# Crystals of space group I4/mmm: formation energy and volume per atom

The table lists formation energy and volume per atom for 11 crystals of space group I4/mmm, calculated with MACE-MPA-0 in MACE 0.3.16.

| crystal | formation energy (eV/atom) | volume per atom (Å³) |
|---|---|---|
| ScNbSi4 | -0.186 | 17.3 |
| Bi4P | 0.222 | 28.6 |
| Sr2Cu3I2O4 | -1.451 | 20.3 |
| K2Na2H3Cl | -0.597 | 22.6 |
| KFe2Sb2 | -0.047 | 22.8 |
| InCu2 | 0.044 | 15.3 |
| Al3Ni | -0.220 | 13.9 |
| Nb2S5 | -0.408 | 35.3 |
| Ag2Te | -0.054 | 25.4 |
| NbPd3 | -0.431 | 15.7 |
| Cu2CN2 | 0.320 | 12.3 |

Nb2S5 has the largest volume per atom in the table, 35.3 Å³, and Cu2CN2 the smallest, 12.3 Å³. Sorting by the formation energy leaves the volume per atom without a clear pattern. Among the 3 crystals that contain copper, the mean volume per atom is 16.0 Å³. Among the others it is 22.7 Å³.